I ran vdW-DF-cx calculations in SIESTA for 6 crystals that contain hafnium and collected their band gap and mean nearest-neighbour distance in the table below.

```
crystal      structure  band gap (eV)  mean nearest-neighbour distance (Å)
HfSi2O6           C222           5.10                               1.6689
HfSiC2            P3m1           1.17                               1.9623
HfTiO4           I-4m2           2.20                               1.9834
Hf5NbN6           P2/m           0.00                               2.2337
HfCo6Si2Ge4      P-6m2           0.00                               2.4101
ZrHfTe3Se3          Pm           0.00                               2.7458
```

As a rule in this table, a larger mean nearest-neighbour distance goes together with a smaller band gap. HfTiO4 and HfSiC2 go against this. HfTiO4 has the larger mean nearest-neighbour distance of the two, 1.9834 Å compared with 1.9623 Å, but its band gap, 2.20 eV, is larger than the 1.17 eV of HfSiC2.